## Crystals of the Cu3Au type that contain oxygen and their lattice parameters a

We calculated lattice parameters a for 19 crystals of the Cu3Au type that contain oxygen with PBE, using VASP, and put the results in the table below. The mean atomic mass is fixed by the formula alone and isn't an output of the calculations.

```
crystal  a (Å)  mean atomic mass (u)
Ba3O      5.20                 107.0
W3O       3.89                 141.9
PbO3      3.56                  63.8
InO3      3.48                  40.7
Zr3O      4.20                  72.4
Zn3O      3.78                  53.0
ZnO3      3.39                  28.3
GaO3      3.29                  29.4
Sr3O      5.25                  69.7
AsO3      3.39                  30.7
BaO3      4.02                  46.3
Hf3O      4.21                 137.9
Ni3O      3.48                  48.0
CaO3      3.60                  22.0
HfO3      3.31                  56.6
In3O      4.46                  90.1
AgO3      3.44                  39.0
Bi3O      4.66                 160.7
Si3O      3.74                  25.1
```

In most cases, a crystal with a higher mean atomic mass also has a larger lattice parameter a. HfO3 and Si3O don't follow the trend. The mean atomic mass of HfO3 is 56.6 u, that of Si3O 25.1 u, yet HfO3 has the smaller lattice parameter a: 3.31 Å against 3.74 Å.